Listed here are formation energy and bulk modulus for 9 crystals of four elements. The values were obtained from calculations with WC in SIESTA 5.4.2. Values of mean atomic mass are taken from the formula and were not calculated.

| crystal | formation energy (eV/atom) | bulk modulus (GPa) | mean atomic mass (u) |
|---|---|---|---|
| K2ZnCdBi2 (P-6m2) | -0.23 | 22.34 | 112 |
| BaCa2PbS (P4/mmm) | -1.15 | 36.86 | 91 |
| Zn2HgTe2Se (P3m1) | -0.27 | 50.76 | 111 |
| AlIn2SbAs2 (Imm2) | -0.22 | 54.97 | 88 |
| InTlAg2S4 (I-4) | -0.34 | 62.30 | 83 |
| LaYBe3As4 (P-6m2) | -0.48 | 70.17 | 62 |
| InAgSeS (R3m) | -0.39 | 78.44 | 83 |
| MgZnCd2O4 (P-4m2) | -1.58 | 116.68 | 47 |
| HfTiPb2O6 (Amm2) | -2.59 | 137.44 | 74 |

Where the formation energy is higher, the mean atomic mass is usually higher too. Not all crystals follow this pattern. For InTlAg2S4, the formation energy is -0.34 eV/atom and thus higher than the -1.15 eV/atom of BaCa2PbS, while the mean atomic mass of InTlAg2S4 (83 u) is lower than that of BaCa2PbS (91 u). Of the listed crystals, AlIn2SbAs2 has the highest formation energy, at -0.22 eV/atom, and HfTiPb2O6 the lowest, at -2.59 eV/atom.